I computed the maximum atomic spin moment and maximum gap near the Fermi level of 9 point defects in crystals that contain indium at the r2SCAN level with VASP, and the table below summarizes the values. I took the geometries from a prior relaxation with PBEsol.

```
crystal	crystal structure	defect	max. spin moment of an atom (μB)	max. gap near the Fermi level (eV)
YIn2N3	P-3m1	Y vacancy, cell of 23 atoms	0.26	0.88
Al4InSb5	R3m	Al vacancy (site 3 of 4), cell of 29 atoms	0.12	0.74
InGaZnO4	R3m	In vacancy, cell of 27 atoms	0.48	1.75
In2PO5	P-1	N-doped, cell of 32 atoms	0.21	1.19
ScInN2	R-3m	Pb-doped, cell of 28 atoms	0.16	0.91
In4Se3S	–	6.25% Cd, sheet	0.14	1.53
NaInO2	R-3m	Na vacancy, cell of 27 atoms	0.09	2.74
YScIn2N4	Pm	6.25% C	0.26	1.01
NaInSe2	R-3m	25% Ti	0.78	0.89
```

The maximum atomic spin moment ranges from 0.09 μB for the Na vacancy in NaInO2 to 0.78 μB for NaInSe2 with 25% Ti. For these crystals, knowing the maximum atomic spin moment says little about the maximum gap near the Fermi level.